### Lattice parameter a and density of crystals of the Cu3Au type that contain tin: calculated values

We calculated the lattice parameter a and density of 7 crystals of the Cu3Au type that contain tin using PBE as implemented in VASP 6.6.1. The table below collects the values. No calculation was needed for the mean atomic mass, which followed from each formula.

| crystal | a (Å) | mean atomic mass (u) | density (g/cm³) |
|---|---|---|---|
| Nb3Sn | 4.23 | 99 | 8.7 |
| Sn3Br | 4.84 | 109 | 6.3 |
| Sn3Te | 4.86 | 121 | 7.0 |
| WSn3 | 4.47 | 135 | 10.0 |
| PtSn3 | 4.54 | 138 | 9.8 |
| W3Sn | 4.09 | 168 | 16.3 |
| Pt3Sn | 4.06 | 176 | 17.5 |

No crystal in the table exceeded the density of Pt3Sn, which came to 17.5 g/cm³, and none fell below the 6.3 g/cm³ of Sn3Br. Where the lattice parameter a was larger, the density was usually lower. Not every pair followed this tendency. Sn3Te had the larger lattice parameter a (4.86 Å against 4.84 Å for Sn3Br), yet its density was higher: 7.0 g/cm³ against 6.3 g/cm³.